The table below lists the mean nearest-neighbour distance, minimum direct gap and ionisation energy of 12 films with (100) faces that contain antimony, calculated with r2SCAN in VASP 6.6.1.

\begin{tabular}{lrrrrr}
\hline
crystal & crystal structure & film & mean nearest-neighbour distance (Å) & minimum direct gap (eV) & ionisation energy (eV) \\
\hline
Ga3In2Sb5(100) & Imm2 & 6.7 Å & 2.6897 & 0.6 & 4.83 \\
B3Sb2As(100) & Imm2 & 7.2 Å & 2.1072 & 0.7 & 5.12 \\
Ga2InSb3(100) & I-4m2 & 8.8 Å & 2.6844 & 0.7 & 4.69 \\
AlGa2Sb2As(100) & Imm2 & 8.6 Å & 2.5488 & 0.7 & 4.88 \\
NaZnSb(100) & P4/nmm & 4.4 Å & 2.7609 & 0.9 & 3.45 \\
In3Sb2As(100) & I-4m2 & 9.0 Å & 2.7343 & 0.9 & 4.81 \\
In5Sb2As3(100) & I-4m2 & 8.9 Å & 2.6888 & 0.9 & 4.83 \\
AlIn2SbAs2(100) & Imm2 & 6.5 Å & 2.5903 & 0.9 & 5.09 \\
AlIn2Sb3(100) & I-4m2 & 4.6 Å & 2.7172 & 1.3 & 5.08 \\
Al4GaSb5(100) & Imm2 & 4.4 Å & 2.6118 & 1.7 & 5.32 \\
Al2InSb3(100) & Imm2 & 4.4 Å & 2.6535 & 1.7 & 5.25 \\
NaSbO3(100) & Pnma & 5.5 Å & 1.9950 & 1.8 & 6.35 \\
\hline
\end{tabular}

The largest mean nearest-neighbour distance in the table belongs to NaZnSb(100) (2.7609 Å), whereas the smallest mean nearest-neighbour distance is found for NaSbO3(100) (1.9950 Å). The mean nearest-neighbour distance and the ionisation energy show a broad tendency to run in opposite directions. Crystals with a larger mean nearest-neighbour distance mostly have a lower ionisation energy. Against this tendency, AlIn2Sb3(100) has a larger mean nearest-neighbour distance than Ga2InSb3(100) (2.7172 Å and 2.6844 Å) but a higher ionisation energy (5.08 eV and 4.69 eV). With a mean nearest-neighbour distance of 2.7609 Å, NaZnSb(100) is nearly matched by In3Sb2As(100) (2.7343 Å) in this respect, yet the ionisation energy differs markedly, being 3.45 eV for NaZnSb(100) and 4.81 eV for In3Sb2As(100).